# Calculated Poisson's ratio, volume per atom, Young's modulus and elastic constant C12 of crystals that contain phosphorus

The following table gives the Poisson's ratio, volume per atom, Young's modulus and elastic constant C12 for 8 crystals that contain phosphorus. Every entry is the result of a PET-OMAD-S+D3(BJ) calculation performed with UPET.

| crystal | structure | Poisson's ratio | volume per atom (Å³) | Young's modulus (GPa) | C12 (GPa) |
|---|---|---|---|---|---|
| AlB5P6 | P-6m2 | 0.255 | 16.4 | 102.42 | 145.6 |
| Li2BiPO6 | R3 | 0.278 | 9.9 | 112.34 | 103.3 |
| InP | zinc blende | 0.308 | 24.7 | 81.72 | 58.1 |
| Al4InP5 | R3m | 0.299 | 20.8 | 100.67 | 57.6 |
| Zn2PBr | R3m | 0.321 | 22.0 | 46.90 | 52.5 |
| AlIn2AsP2 | P3m1 | 0.312 | 23.8 | 79.63 | 49.9 |
| In4GeP2Te | I-42m | 0.324 | 27.7 | 58.03 | 47.6 |
| In5SbAs2P2 | I-4m2 | 0.319 | 27.4 | 64.65 | 30.9 |

On the whole, crystals with a higher elastic constant C12 have a lower Poisson's ratio, although there are exceptions. I note an exception in InP and Al4InP5. Although InP has a higher elastic constant C12 (58.1 GPa) than Al4InP5 (57.6 GPa), its Poisson's ratio of 0.308 is higher than the 0.299 found for Al4InP5.